### Elastic constant C11, elastic constant C44, elastic constant C12 and Debye temperature of elemental crystals

For 18 elemental crystals, the elastic constant C11, elastic constant C44, elastic constant C12 and Debye temperature were obtained from MEAM calculations in LAMMPS and are collected in the following table.

```
crystal  structure  C11 (GPa)  C44 (GPa)  C12 (GPa)  elastic Debye temperature (K)
Pt             hcp        404      67.00     241.25                            254
Pd             fcc        235      71.52     176.77                            279
C         P6_3/mmc        895     220.34     352.63                           1701
Cr             bcc        344     131.33     115.12                            599
Co             fcc        279     110.21     152.33                            472
Si        P6_3/mmc        194      58.42      66.90                            737
C          diamond        642     458.16     346.24                           1681
Fe             bcc        242     121.47     138.99                            484
V              bcc        233      50.11     121.76                            406
Pd           Fd-3m        259      92.11     109.80                            365
Mg             fcc         52      25.03      29.14                            377
Al             hcp        129      26.80      60.14                            451
Pt             fcc        359      77.83     254.56                            239
Zr          P6/mmm        155      11.91      81.94                            237
Mg            R-3m         64      16.75      26.11                            382
Al             fcc        115      31.65      62.05                            432
Nb             bcc        243      22.66     138.14                            249
Co             bcc        241     140.70     174.94                            448
```

The elastic constant C44 ranges from 11.91 GPa for Zr to 458.16 GPa for C (diamond). On the whole, crystals with a higher elastic constant C11 are found to have a higher elastic constant C44. An exception is found for Pt (hcp) and Co (bcc). The elastic constant C11 of Pt (hcp) is higher (404 GPa against 241 GPa), yet its elastic constant C44 is lower (67.00 GPa against 140.70 GPa). Likewise, Nb has a higher elastic constant C11 than Si (243 GPa and 194 GPa, respectively), yet the elastic constant C44 of Nb is lower (22.66 GPa compared with 58.42 GPa).